### Table of electron affinity, minimum direct gap and ionisation energy for sheets that contain indium

Below are electron affinity, minimum direct gap and ionisation energy for 15 sheets that contain indium. They come from calculations with HSE06@PBE, carried out in GPAW. All structures had first been relaxed using PBE+D3(BJ).

| crystal | form | electron affinity (eV) | minimum direct gap (eV) | ionisation energy (eV) |
|---|---|---|---|---|
| InBi2SbTe3Se3 | 2 layers | 4.638 | 1.0 | 5.4 |
| In2Sb2Te3Se3 | single layer | 4.737 | 1.3 | 5.7 |
| In2PBr | single layer | 5.150 | 1.4 | 5.8 |
| InTe | turned 180°, Te over a hollow | 3.751 | 1.5 | 5.2 |
| In2Te5 | 2 layers | 3.869 | 1.5 | 5.3 |
| InAgI4 | 3 layers | 4.881 | 1.6 | 6.3 |
| In2S3 | 3 layers | 5.835 | 1.6 | 7.3 |
| InSe | turned 180°, Se over In | 4.374 | 1.7 | 6.0 |
| GaIn2Se2S | 2 layers | 4.376 | 1.8 | 6.1 |
| GaIn3Se3S | 2 layers | 4.335 | 1.8 | 6.1 |
| In2Cd2O5 | 2 layers | 7.079 | 1.8 | 8.9 |
| In6TeSe4S | single layer | 3.889 | 1.9 | 5.7 |
| InS | turned 180°, S over a hollow | 4.479 | 2.1 | 6.5 |
| InBrO | single layer | 4.523 | 3.5 | 8.0 |
| InBr3 | single layer | 4.064 | 4.1 | 8.1 |

The ionisation energy is highest for In2Cd2O5, with 8.9 eV, and lowest for InTe, with 5.2 eV. Crystals with a higher ionisation energy tend to have a larger minimum direct gap as well, though not in every case. For InAgI4 and In6TeSe4S the order is different: InAgI4 has the higher ionisation energy (6.3 eV versus 5.7 eV), while its minimum direct gap (1.6 eV) is smaller than that of In6TeSe4S (1.9 eV). Averaged over the 5 crystals that contain tellurium, the ionisation energy is 5.5 eV. For the rest it is 6.9 eV.